## Results for zinc-doped crystals: maximum gap near the Fermi level and substitution energy

Each row below is one of 14 zinc-doped crystals, with its maximum gap near the Fermi level and substitution energy as calculated by the unnamed code using PBEsol.

```
crystal    crystal structure                                                                  defect  max. gap near the Fermi level (eV)  substitution energy (eV)
BaInBO3F2              P-62c                                              Zn-doped, cell of 48 atoms                                2.86                      6.43
TaNbAl2O8                 Cm                                              Zn-doped, cell of 36 atoms                                3.32                      6.17
Li7TaO6                   R3                                              Zn-doped, cell of 28 atoms                                3.20                      3.86
AlBN2                 Pmc2_1                                              Zn-doped, cell of 64 atoms                                3.92                      3.55
LiHS                    Ama2                                              Zn-doped, cell of 48 atoms                                3.09                      3.10
YGaO3                   Pnma                                              Zn-doped, cell of 40 atoms                                3.71                      2.99
AlGa2InO6                 Cm                                              Zn-doped, cell of 40 atoms                                1.72                      2.88
ScGaCu2O4              P-3m1                                              Zn-doped, cell of 32 atoms                                1.48                      1.66
InTe                       –                                       Zn-doped, sheet, cell of 36 atoms                                1.21                      0.72
GaCuSiSe4                I-4                                              Zn-doped, cell of 35 atoms                                1.47                      0.61
Ga3InP4                 Amm2                                              Zn-doped, cell of 32 atoms                                1.08                      0.29
Cu2O                   Pn-3m                                              Zn-doped, cell of 48 atoms                                0.38                      0.21
InAgS2                  Fdd2       Zn-doped, −1% biaxial strain in the (110) plane, cell of 32 atoms                                0.20                     −0.29
InCuO2                  C2/m  Zn-doped, +0.75% biaxial strain in the (11-20) plane, cell of 36 atoms                                0.21                     −0.39
```

Crystals with a larger maximum gap near the Fermi level tend to have a higher substitution energy as well, though not in every case. An example that goes the other way: the maximum gap near the Fermi level of Zn-doped YGaO3 (3.71 eV) is larger than that of Zn-doped BaInBO3F2 (2.86 eV), and still Zn-doped YGaO3 has a lower substitution energy, 2.99 eV compared with 6.43 eV. Zn-doped AlBN2 and Zn-doped TaNbAl2O8 also go against the tendency: Zn-doped AlBN2 has the larger maximum gap near the Fermi level of the two (3.92 eV against 3.32 eV), yet its substitution energy is lower (3.55 eV against 6.17 eV). If you sort by maximum gap near the Fermi level, Zn-doped AlBN2 comes out on top with 3.92 eV, while Zn-doped InAgS2 sits at the bottom with 0.20 eV. If you split the table, the 4 crystals that contain copper come to a mean maximum gap near the Fermi level of 0.89 eV, compared with 2.43 eV for the rest.

Defect energies are given for neutral defects, with atoms exchanged with the pure elements.